## Results for magnesium-doped crystals: change in volume per atom, distance to the site's neighbours and substitution energy

For 12 magnesium-doped crystals, we calculated the change in volume per atom, distance to the site's neighbours and substitution energy with PET-OMat-S, using UPET 0.3.1. The results are collected in the table below.

| crystal | crystal structure | defect | change in volume (%) | mean distance to neighbours (Å) | substitution energy (eV) |
|---|---|---|---|---|---|
| CaGaN | P4/nmm | Mg-doped, cell of 24 atoms | −2.67 | 2.3978 | 1.19 |
| Ga2In2AsN3 | R3m | Mg-doped, cell of 32 atoms | −1.79 | 2.1258 | −1.61 |
| PbTe | rock salt | Mg-doped, cell of 32 atoms | −1.72 | 3.1101 | −0.64 |
| Ga2In2SbAs3 | R3m | Mg-doped, cell of 32 atoms | −0.67 | 2.5964 | −0.26 |
| Sc5GaN6 | C2/m | Mg-doped, cell of 24 atoms | −0.61 | 2.2636 | 3.22 |
| Ac4LiHgGe2 | R-3m | Mg-doped, cell of 32 atoms | −0.11 | 3.4375 | 0.97 |
| GaN | wurtzite | Mg-doped, cell of 36 atoms | 0.73 | 2.0560 | 0.28 |
| WSi2 | I4/mmm | Mg-doped, cell of 48 atoms | 0.78 | 2.6933 | 2.97 |
| K3Au3Sb2 | R-3m | Mg-doped, cell of 32 atoms | 0.88 | 2.7915 | −0.02 |
| Si7Ge | R3m | Mg-doped, cell of 32 atoms | 1.54 | 2.5596 | 1.64 |
| ZrHfTi2Si8 | Cm | Mg-doped, cell of 24 atoms | 1.72 | 2.7460 | 2.69 |
| AlN | wurtzite | Mg-doped, cell of 36 atoms | 1.85 | 2.0503 | 2.56 |

Mg-doped Ac4LiHgGe2 has the largest distance to the site's neighbours in the table, at 3.4375 Å, and Mg-doped AlN has the smallest distance to the site's neighbours, at 2.0503 Å. Knowing the distance to the site's neighbours of a crystal in this set says little about its substitution energy. Although their distance to the site's neighbours is nearly identical, 2.7915 Å for Mg-doped K3Au3Sb2 and 2.7460 Å for Mg-doped ZrHfTi2Si8, the two differ clearly in substitution energy, with −0.02 eV and 2.69 eV.

Each defect is neutral, and its energy is defined for atoms exchanged with the pure elements.